Volume per atom and density across a set of crystals of space group P-3m1

For this exercise we calculated the volume per atom and density of 11 crystals of space group P-3m1 with PET-OMat-S, using UPET, and collected the results in the table.

| crystal | volume per atom (Å³) | density (g/cm³) |
|---|---|---|
| MgAl2C2 | 11.54 | 2.94 |
| SiGe | 22.00 | 3.80 |
| Cs2MgCdBr6 | 36.38 | 4.03 |
| BaSi2 | 25.75 | 4.16 |
| AlGa2P3 | 16.93 | 4.24 |
| Al2GaN3 | 8.85 | 5.18 |
| EuCd2As2 | 25.62 | 6.83 |
| AlCo3 | 11.55 | 7.32 |
| KEuPt2As2 | 24.95 | 8.11 |
| RhRu5 | 13.81 | 12.19 |
| NiCu3Pt2 | 13.15 | 13.46 |

For these crystals, the density and the volume per atom appear to vary independently of each other. The density follows directly from two numbers: the mean atomic mass and the volume per atom. Their ratio, with mass in u and volume in Å³, times 1.6605 is the density in g/cm³. Of the crystals in the table, NiCu3Pt2 has the highest density, 13.46 g/cm³, and MgAl2C2 has the lowest, 2.94 g/cm³.